Calculated net spin moment per atom, volume per atom and band gap on the k-point mesh for crystals that contain fluorine

I ran PBE+U calculations in VASP for 15 crystals that contain fluorine, and the table gives their net spin moment per atom, volume per atom and band gap on the k-point mesh. Gaps under 0.1 eV are given as zero.

<table>
<tr><th>crystal</th><th>structure</th><th>net moment per atom (μB)</th><th>volume per atom (Å³)</th><th>gap on the k-point mesh (eV)</th></tr>
<tr><td>RbKMnF4</td><td>P4/mmm</td><td>0.00</td><td>18.0</td><td>3.6</td></tr>
<tr><td>RbK2Fe2F7</td><td>I4/mmm</td><td>0.00</td><td>16.2</td><td>3.5</td></tr>
<tr><td>CsCdFeF6</td><td>Imma</td><td>0.00</td><td>18.3</td><td>3.5</td></tr>
<tr><td>K3MnZn2F9</td><td>P6_3/mmc</td><td>0.33</td><td>15.2</td><td>3.2</td></tr>
<tr><td>Rb3CoF5</td><td>P4/mbm</td><td>0.33</td><td>20.7</td><td>3.1</td></tr>
<tr><td>Rb2EuBe2F8</td><td>R-3m</td><td>0.54</td><td>15.1</td><td>3.1</td></tr>
<tr><td>K4ZnFe3F12</td><td>Amm2</td><td>0.20</td><td>14.6</td><td>2.8</td></tr>
<tr><td>FeSb2F12</td><td>I-42d</td><td>0.27</td><td>16.7</td><td>2.6</td></tr>
<tr><td>HfCoAgF7</td><td>Cmcm</td><td>0.30</td><td>14.0</td><td>2.6</td></tr>
<tr><td>Sr3Mn2O5F2</td><td>I4/mmm</td><td>0.00</td><td>13.8</td><td>1.7</td></tr>
<tr><td>Ca3V2O5F2</td><td>I4/mmm</td><td>0.00</td><td>13.0</td><td>1.0</td></tr>
<tr><td>CrAg5F8</td><td>R-3m</td><td>0.21</td><td>17.3</td><td>0.9</td></tr>
<tr><td>Cs2RbCrF7</td><td>Cmmm</td><td>0.18</td><td>20.4</td><td>0.7</td></tr>
<tr><td>CoB2O4F</td><td>P3_2</td><td>0.25</td><td>10.3</td><td>0.3</td></tr>
<tr><td>MnNiCuF6</td><td>P4_2nm</td><td>0.00</td><td>12.2</td><td>0.0</td></tr>
</table>

There is no clear trend linking the volume per atom to the net spin moment per atom in these results. HfCoAgF7 and Sr3Mn2O5F2 have nearly the same volume per atom (14.0 Å³ and 13.8 Å³) but clearly different values of the net spin moment per atom (0.30 μB and 0.00 μB).